Here 7 crystals of two elements appear with their electronic permittivity and elastic constant C13, each computed with PBE+D3(BJ) using VASP 6.6.1.

\begin{tabular}{lrrr}
\hline
crystal & structure & electronic relative permittivity & C13 (GPa) \\
\hline
TaF5 & I4/m & 2.3 & 5 \\
ZnCl2 & P4\_2/nmc & 3.1 & 11 \\
ZnCl2 & R-3m & 3.6 & 8 \\
SnO2 & P6\_3mc & 4.2 & 27 \\
SiS2 & I-42d & 5.5 & 32 \\
GaN & wurtzite & 5.9 & 85 \\
AlAs & wurtzite & 9.3 & 36 \\
\hline
\end{tabular}

The table shows a tendency for the electronic permittivity to increase with the elastic constant C13. ZnCl2 (P4_2/nmc) breaks the pattern relative to ZnCl2 (R-3m). Its elastic constant C13 is higher (11 GPa against 8 GPa), and still its electronic permittivity is lower (3.1 against 3.6). AlAs has the highest electronic permittivity in the table, 9.3, and TaF5 the lowest, 2.3.